The density and lattice parameter a of crystals of space group Fm-3m that contain oxygen

For each of 18 crystals of space group Fm-3m that contain oxygen, the table gives the density and lattice parameter a, computed with optB88-vdW using the SIESTA code.

```
crystal    density (g/cm³)   a (Å)
Sr2NbInO6              5.7  8.2493
Ba2HfPbO6              8.1  8.5426
Sr2HfPbO6              7.3  8.4180
BaSrHf2O6              7.8  8.3296
Ba2TiPbO6              7.1  8.3750
BaSrTi2O6              5.5  7.9512
BaSrZr2O6              5.7  8.3956
Ba2TiMoO6              6.5  8.0791
Ba2ZrSnO6              6.5  8.4151
NaLaTa2O6              7.9  8.0410
Sr2NbGaO6              5.7  7.9714
Sr2LaNbO6              5.2  8.6466
Ba2HfTiO6              7.2  8.2137
KLaTa2O6               8.0  8.0754
CsLaTa2O6              8.8  8.1906
TiMoPb2O6              8.5  7.9885
NbAlPb2O6              8.4  7.9172
Ba2MgWO6               7.1  8.1633
```

In this table, the density does not rise or fall in any consistent way with the lattice parameter a. Going down the group in BaSrTi2O6 7.9512 Å, BaSrZr2O6 8.3956 Å, BaSrHf2O6 8.3296 Å, the lattice parameter a does not simply rise or fall.